## Crystals of space group R3m: effective hole mass, effective electron mass and minimum direct gap

Here are 12 crystals of space group R3m, each with its effective hole mass, effective electron mass and minimum direct gap. The numbers come from calculations with PBE, run in VASP 6.6.1. The crystal structures were relaxed beforehand with PBEsol.

```
crystal      hole mass (mₑ)  electron mass (mₑ)  minimum direct gap (eV)
MgCd4Te2Se3             0.2                0.08                    0.409
InBN2                   0.3                0.18                    0.857
ZrHf2N4                 0.6                0.27                    0.938
CaZn3O4                 1.0                0.22                    1.091
Cs2SiI3Cl3              0.7                0.39                    1.101
Zn2Cd3Se2S3             0.3                0.11                    1.175
GaBP2                   0.3                0.32                    1.239
Si4Ge                   0.2                0.27                    1.289
ZrTiSn2O6               0.7                1.41                    2.249
ScBN2                   2.7                1.25                    2.634
GaAlN2                  0.5                0.23                    2.692
ZrHfSn2O6               0.9                0.40                    2.754
```

In most cases, the crystals with the larger minimum direct gap also show the larger effective electron mass. The tendency does not hold for GaAlN2 and Cs2SiI3Cl3. Of the two, GaAlN2 has the larger minimum direct gap, at 2.692 eV compared with 1.101 eV. But its effective electron mass of 0.23 mₑ is smaller than the 0.39 mₑ of Cs2SiI3Cl3. One more pair runs against the pattern, Zn2Cd3Se2S3 and ZrHf2N4. Of the two, Zn2Cd3Se2S3 has the larger minimum direct gap, 1.175 eV against 0.938 eV. Its effective electron mass is still smaller, at 0.11 mₑ compared with 0.27 mₑ for ZrHf2N4. The minimum direct gap is largest for ZrHfSn2O6 (2.754 eV) and smallest for MgCd4Te2Se3 (0.409 eV).